# Calculated formation energy, density of states near the Fermi level, mean nearest-neighbour distance and Fermi velocity of crystals that contain silicon

Calculated values of the formation energy, density of states near the Fermi level, mean nearest-neighbour distance and Fermi velocity are presented for 10 crystals that contain silicon. The calculations were carried out with SIESTA at the LDA level.

| crystal | formation energy (eV/atom) | DOS within 0.2 eV of the Fermi level (states/eV per atom) | mean nearest-neighbour distance (Å) | mean Fermi velocity (×10⁵ m/s) |
|---|---|---|---|---|
| Ta2SiGe (Pmmm) | -0.184 | 0.428 | 2.59 | 7.40 |
| HfNbSi (P3m1) | -0.179 | 0.593 | 2.54 | 4.68 |
| CuSiN2 (P-6m2) | -0.015 | 0.254 | 1.77 | 5.83 |
| NbSi2 (I4/mmm) | -0.544 | 0.315 | 2.66 | 6.80 |
| HfWSi (P3m1) | -0.003 | 0.465 | 2.53 | 3.87 |
| NiSi (P6_3/mmc) | -0.002 | 0.483 | 2.22 | 7.09 |
| TaVSiC (R3m) | -0.475 | 0.873 | 2.20 | 3.50 |
| TaWSi2 (P-6m2) | -0.223 | 0.462 | 2.53 | 4.81 |
| NiSi (P4/mmm) | -0.401 | 0.399 | 2.43 | 4.91 |
| VPtSi (half-Heusler) | -0.427 | 0.844 | 2.48 | 1.74 |

On the whole, the data show an inverse tendency, with a lower density of states near the Fermi level mostly found alongside a higher Fermi velocity. Ta2SiGe and CuSiN2 run counter to this tendency. The Fermi velocity of Ta2SiGe (7.40 ×10⁵ m/s) exceeds that of CuSiN2 (5.83 ×10⁵ m/s), whereas the density of states near the Fermi level of Ta2SiGe (0.428 states/eV per atom) is higher than that of CuSiN2 (0.254 states/eV per atom). Values of the Fermi velocity range from 1.74 ×10⁵ m/s for VPtSi to 7.40 ×10⁵ m/s for Ta2SiGe.